Calculated density, volume per atom and band gap of crystals that contain lanthanum

The table covers 8 crystals that contain lanthanum. Its columns give the density, volume per atom and band gap. Every value comes from a calculation with r2SCAN+D3(BJ)-ATM in the unnamed plane-wave code.

| crystal | structure | density (g/cm³) | volume per atom (Å³) | band gap (eV) |
|---|---|---|---|---|
| LaTe | rock salt | 6.549 | 33.789 | 0.0 |
| LaYO3 | P-3m1 | 6.154 | 14.884 | 4.4 |
| LaRu4P12 | Im-3 | 5.806 | 15.391 | 0.0 |
| Li3LaBi2 | P-3m1 | 6.639 | 24.081 | 0.4 |
| LaMg | CsCl type | 4.399 | 30.802 | 0.0 |
| KLaZrSnO6 | I4/mmm | 5.888 | 13.648 | 4.4 |
| KLaHf2O6 | P4/mmm | 7.612 | 13.764 | 4.0 |
| LaLuO3 | Pnma | 8.264 | 14.542 | 4.6 |

Where the volume per atom is larger, the band gap is mostly smaller. Check LaYO3 and KLaHf2O6 for yourself. LaYO3 has the larger volume per atom (14.884 Å³, against 13.764 Å³ for KLaHf2O6), yet its band gap (4.4 eV) is larger than that of KLaHf2O6 (4.0 eV).